For 9 sheets that contain silicon, the electron affinity and minimum direct gap were calculated with rev-vdW-DF2 in VASP and are given in the table.

| crystal | form | electron affinity (eV) | minimum direct gap (eV) |
|---|---|---|---|
| InSiTe3 | 2 layers | 4.76 | 0.588 |
| ScSiTe3 | 2 layers | 4.95 | 0.876 |
| Si3H | parallel, H over a hollow | 3.94 | 1.411 |
| SiP | single layer | 4.09 | 1.957 |
| MoSiH4N2 | single layer | 4.70 | 1.966 |
| SiH | 4 layers | 3.28 | 2.133 |
| SiC | single layer | 2.66 | 2.524 |
| CdSiCl6 | single layer | 3.99 | 3.763 |
| GeSiO3 | 2 layers | 2.46 | 3.769 |

- A minimum direct gap of 3.769 eV is calculated for GeSiO3, the largest value in the table. The smallest, 0.588 eV, belongs to InSiTe3.
- The minimum direct gap mostly decreases as the electron affinity increases.
- MoSiH4N2 does not follow this tendency. Compared with Si3H, it has the larger electron affinity (4.70 eV against 3.94 eV), but the larger minimum direct gap (1.966 eV against 1.411 eV).